Results for crystals of four elements, effective electron mass and minimum direct gap

Below you'll find effective electron mass and minimum direct gap of 13 crystals of four elements, as calculated with PBEsol in VASP. Mean atomic masses are taken from the formulas rather than calculated.

| crystal | structure | electron mass (mₑ) | minimum direct gap (eV) | mean atomic mass (u) |
|---|---|---|---|---|
| CdAg2SiSe4 | I-42m | 0.1 | 0.3 | 84.01 |
| Al2GaInN4 | I-4 | 0.2 | 2.1 | 36.82 |
| CaMg2CdS4 | Cm | 0.3 | 2.6 | 41.17 |
| YGa2InO6 | R3 | 0.3 | 2.6 | 43.92 |
| HfSnPb2O6 | P4/mmm | 0.3 | 2.4 | 80.76 |
| CsYSn2O6 | I-42m | 0.3 | 1.0 | 55.52 |
| Mg2Al3GaO8 | Cm | 0.3 | 3.4 | 23.38 |
| Al3InAs2P2 | P-4m2 | 0.4 | 1.2 | 50.94 |
| KLiTa2S6 | R3 | 0.5 | 0.7 | 60.03 |
| LiAgP2Se6 | C2 | 0.5 | 0.9 | 65.06 |
| ZrHfC2O8 | I-4m2 | 1.6 | 4.6 | 35.14 |
| AlAgW2O8 | C2/c | 2.4 | 1.9 | 52.54 |
| KLiMoO4 | Cm | 2.6 | 4.1 | 29.43 |

The largest minimum direct gap in the table belongs to ZrHfC2O8 at 4.6 eV, and the smallest to CdAg2SiSe4 at 0.3 eV. Mostly, the crystals with a larger minimum direct gap show a lower mean atomic mass.

Against the tendency, HfSnPb2O6 and CsYSn2O6 stand the other way round in mean atomic mass: HfSnPb2O6 has the larger minimum direct gap (2.4 eV vs. 1.0 eV), but a mean atomic mass of 80.76 u, which is higher than 55.52 u. For the 7 entries that contain oxygen, the mean minimum direct gap comes to 2.9 eV. The remaining crystals average 1.3 eV. Calculations like these do not show whether all of these crystals can actually be made, and some exist only on paper.